This log entry collects the density, longitudinal speed of sound and elastic constant C12 of 16 crystals that contain niobium, calculated at the MACE-MPA-0 level in MACE.

| crystal | density (g/cm³) | longitudinal speed of sound (km/s) | C12 (GPa) |
|---|---|---|---|
| K2NbSbO6 (Fm-3m) | 4.93 | 7.72 | 59.8 |
| NbCo6Ge6 (P6/mmm) | 8.58 | 5.70 | 129.7 |
| HfNbO4 (R-3m) | 8.62 | 6.81 | 185.8 |
| HfTi2NbN4 (P4/mmm) | 8.31 | 7.16 | 232.6 |
| Zr6NbN7 (R-3m) | 7.27 | 7.54 | 167.8 |
| TaNb2CN2 (P-3m1) | 10.12 | 6.67 | 271.8 |
| Hf3NbO8 (P4/mmm) | 9.67 | 6.44 | 291.6 |
| Li16Nb2P8O (R-3) | 2.15 | 6.46 | 27.4 |
| NbGaCo2 (P4/mmm) | 8.85 | 5.57 | 129.7 |
| HfNbWC3 (P3m1) | 11.99 | 6.85 | 200.8 |
| Ti2Nb2MoC5 (R-3m) | 6.77 | 8.93 | 166.6 |
| NbO (Pm-3m) | 7.07 | 7.28 | 141.0 |
| TaNbC2 (P4/mmm) | 10.93 | 7.58 | 288.1 |
| Zr2HfNb2N5 (R3m) | 8.81 | 6.91 | 194.9 |
| NbP2 (I4/mmm) | 6.00 | 7.71 | 184.0 |
| Nb3Mo3C4 (P4mm) | 8.24 | 7.78 | 253.7 |

The highest elastic constant C12 in the table belongs to Hf3NbO8 (291.6 GPa), the lowest elastic constant C12 to Li16Nb2P8O (27.4 GPa). Crystals with a higher elastic constant C12 tend to have a higher density as well, though not in every case. Compared with NbGaCo2, Nb3Mo3C4 has a higher elastic constant C12, 253.7 GPa against 129.7 GPa, and nevertheless a lower density, 8.24 g/cm³ against 8.85 g/cm³. Also off the trend are NbP2 and NbCo6Ge6. The elastic constant C12 of NbP2 is higher (184.0 GPa against 129.7 GPa), while its density is lower than that of NbCo6Ge6 (6.00 g/cm³ against 8.58 g/cm³). Calculations of this type leave open whether all these crystals can be made, and a number of them exist only on paper.